Below are the Young's modulus, lattice parameter a, bulk modulus and lattice parameter b of 6 crystals of space group Imma that contain oxygen. All values come from MACE-MPA-0+D3(BJ) calculations run in MACE 0.3.16.

| crystal | Young's modulus (GPa) | a (Å) | bulk modulus (GPa) | b (Å) |
|---|---|---|---|---|
| KNbWO6 | 179.52 | 7.38 | 100.9 | 7.3617 |
| GaInCdO4 | 122.95 | 6.21 | 138.6 | 6.4621 |
| MgGaInO4 | 176.85 | 6.07 | 153.3 | 6.2141 |
| MgScGaO4 | 189.17 | 6.04 | 163.7 | 6.1514 |
| ScZnGaO4 | 186.67 | 6.03 | 173.5 | 6.1594 |
| ZnAlInO4 | 195.11 | 5.95 | 168.6 | 6.1616 |

Of the crystals in the table, ZnAlInO4 has the highest Young's modulus, at 195.11 GPa, and GaInCdO4 has the lowest Young's modulus, at 122.95 GPa. The Young's modulus mostly decreases as the lattice parameter a increases, with some exceptions. One exception is KNbWO6 compared with GaInCdO4. Its lattice parameter a of 7.38 Å exceeds the 6.21 Å of GaInCdO4, while its Young's modulus of 179.52 GPa is higher than the 122.95 GPa of GaInCdO4.